The electron affinity, ionisation energy and minimum direct gap of 13 films that contain gallium were determined by HSE06@PBE calculations in GPAW 26.7.0 and are presented below. The crystal structures were relaxed beforehand with PBEsol.

| crystal | crystal structure | film | electron affinity (eV) | ionisation energy (eV) | minimum direct gap (eV) |
|---|---|---|---|---|---|
| NbGaO4(001) | C2/m | 12.6 Å | 2.7 | 8.101 | 5.6 |
| Ga2O3(10-11) | R-3c | 4.1 Å | 4.4 | 8.415 | 4.1 |
| GaAlP2(11-20) | R3m | 3.9 Å | 3.5 | 6.280 | 3.0 |
| Al2GaInP4(11-20) | P3m1 | 3.9 Å | 3.5 | 6.311 | 2.9 |
| Al2GaN3(11-20) | P3m1 | 4.7 Å | 3.5 | 6.219 | 2.8 |
| GaInP2(11-20) | P3m1 | 4.0 Å | 3.5 | 6.136 | 2.6 |
| AlGa5P6(010) | Cm | 17.3 Å | 4.1 | 5.823 | 2.3 |
| Al3Ga2AsP4(010) | Cm | 7.8 Å | 4.0 | 5.959 | 2.2 |
| GaInN2(100) | Pmn2_1 | 10.0 Å | 4.4 | 6.223 | 1.8 |
| AlGaSe3(010) | Cm | 3.8 Å | 3.9 | 5.754 | 1.8 |
| AlGaAg2As2I2(100) | C2 | 12.3 Å | 3.8 | 5.447 | 1.7 |
| Ga4SbAsP2(010) | Cm | 10.0 Å | 4.0 | 5.318 | 1.6 |
| Ga5InAs6(10-10) | P31m | 18.2 Å | 3.8 | 5.233 | 1.5 |

The largest minimum direct gap in the table, 5.6 eV, belongs to NbGaO4(001), and the smallest, 1.5 eV, to Ga5InAs6(10-10). Crystals with a larger minimum direct gap tend to have a higher ionisation energy. A counterexample is given by AlGa5P6(010) and GaInN2(100). With a minimum direct gap of 2.3 eV, AlGa5P6(010) exceeds GaInN2(100) (1.8 eV) in this respect, but its ionisation energy, 5.823 eV, is lower than the 6.223 eV found for GaInN2(100).